**Table of gap between filled and empty levels and maximum atomic spin moment for point defects in crystals that contain phosphorus**

For 10 point defects in crystals that contain phosphorus, we calculated the gap between filled and empty levels and maximum atomic spin moment with HSE06, using VASP. The results are collected in the table. The crystal structures were relaxed beforehand with r2SCAN, a different method from the one used for these calculations.

| crystal | crystal structure | defect | gap between filled and empty levels (eV) | max. spin moment of an atom (μB) |
|---|---|---|---|---|
| BPO4 | I-4 | B vacancy, cell of 29 atoms | 1.70 | 0.6 |
| P | – | Ge-doped, sheet, cell of 32 atoms | 1.29 | 0.2 |
| Cu2WP2Cl2 | – | Ta-doped, sheet, cell of 28 atoms | 1.00 | 0.2 |
| ZnSnP2 | I-42d | V-doped, cell of 32 atoms | 0.86 | 1.2 |
| CdP2 | Pna2_1 | P vacancy (site 1 of 2), cell of 23 atoms | 0.57 | 0.2 |
| AlP | zinc blende | Al vacancy, cell of 53 atoms | 0.35 | 0.3 |
| K2PO3F | Pnma | K vacancy (7-fold site), cell of 27 atoms | 0.00 | 0.1 |
| Na4Mg4Sb3P | Cm | Na vacancy (site 4 of 4), cell of 47 atoms | 0.00 | 0.1 |
| Al5GaSb2P4 | Cm | P vacancy (site 2 of 4), cell of 23 atoms | 0.00 | 0.1 |
| LiZnPS4 | I-4 | Sn-doped, cell of 35 atoms | 0.00 | 0.1 |

The maximum atomic spin moment and the gap between filled and empty levels tend to move together in this table, although not every pair of crystals follows the pattern. V-doped ZnSnP2 and Ge-doped P go against this tendency. The maximum atomic spin moment is 1.2 μB for V-doped ZnSnP2 and 0.2 μB for Ge-doped P, so it is larger for V-doped ZnSnP2, but the gap between filled and empty levels of V-doped ZnSnP2 is smaller: 0.86 eV compared with 1.29 eV.